# A table of sheets that contain molybdenum and their effective hole mass and band gap

This table covers 8 sheets that contain molybdenum. Its columns show the effective hole mass and band gap. Each value is the result of a calculation with GLLB-SC, done in GPAW 26.7.0. These calculations start from structures that were already relaxed with PBE+D3(BJ).

<table>
<tr><th>crystal</th><th>form</th><th>hole mass (mₑ)</th><th>band gap (eV)</th></tr>
<tr><td>Mo2TeSeS2</td><td>2 layers</td><td>1.50</td><td>0.6</td></tr>
<tr><td>MoTeSe</td><td>3 layers</td><td>0.78</td><td>0.7</td></tr>
<tr><td>W2MoTeS5</td><td>2 layers</td><td>1.40</td><td>1.4</td></tr>
<tr><td>MoSe2</td><td>2 layers</td><td>1.29</td><td>1.7</td></tr>
<tr><td>WMoSe4</td><td>single layer</td><td>0.54</td><td>2.1</td></tr>
<tr><td>Mo2Se3S</td><td>single layer</td><td>0.63</td><td>2.2</td></tr>
<tr><td>W2MoSe3S3</td><td>single layer</td><td>0.49</td><td>2.3</td></tr>
<tr><td>MoS2</td><td>single layer</td><td>0.56</td><td>2.4</td></tr>
</table>

The effective hole mass ranges from 0.49 mₑ for W2MoSe3S3 up to 1.50 mₑ for Mo2TeSeS2. Sort the crystals by band gap, and the effective hole mass mostly falls as you go. Not every crystal fits. W2MoTeS5 has a larger band gap than MoTeSe, 1.4 eV against 0.7 eV. Yet its effective hole mass is larger, 1.40 mₑ against 0.78 mₑ. The 3 crystals that contain tellurium have a mean effective hole mass of 1.23 mₑ. The others average 0.70 mₑ.